Crystals of three elements, densities of states near the Fermi level from calculation

The table lists the densities of states near the Fermi level of 16 crystals of three elements, calculated with LDA in CP2K. The calculations used structures relaxed at the r2SCAN level. The mean atomic masses listed are formula-based values, not calculation results.

```
crystal,structure,mean atomic mass (u),DOS within 0.2 eV of the Fermi level (states/eV per atom)
Sc2BC2,I4/mmm,24.9,0.38
MnNF,Pmn2_1,29.3,0.37
TiCrC2,R-3m,31.0,0.51
Y3MnO6,P-62m,41.8,0.48
MgSc2Ga2,P4/mbm,50.7,0.71
Ti4TeS3,P-6m2,51.9,0.66
Mg3Cu3As4,P-43m,56.3,0.43
Zr2CS,P6_3/mmc,56.6,0.20
Cr6InSi,Pm-3,56.9,0.63
La2CuO4,I4/mmm,57.9,0.17
Cr3NiAs4,P-3m1,64.3,0.73
TiVGe4,F222,64.9,0.46
AlCuAg,Imm2,66.1,0.22
MnCu2Sn,Cmcm,75.2,0.48
TlNi2S2,I4/mmm,77.2,0.88
In4Ni3Ag,Im-3m,92.9,0.39
```

The density of states near the Fermi level of TlNi2S2, 0.88 states/eV per atom, is the maximum of the set. The minimum, 0.17 states/eV per atom, belongs to La2CuO4. Within this table, mean atomic mass does not follow density of states near the Fermi level in any evident way. Mean density of states near the Fermi level: 0.67 states/eV per atom for the 3 crystals that contain nickel, 0.44 states/eV per atom for the rest.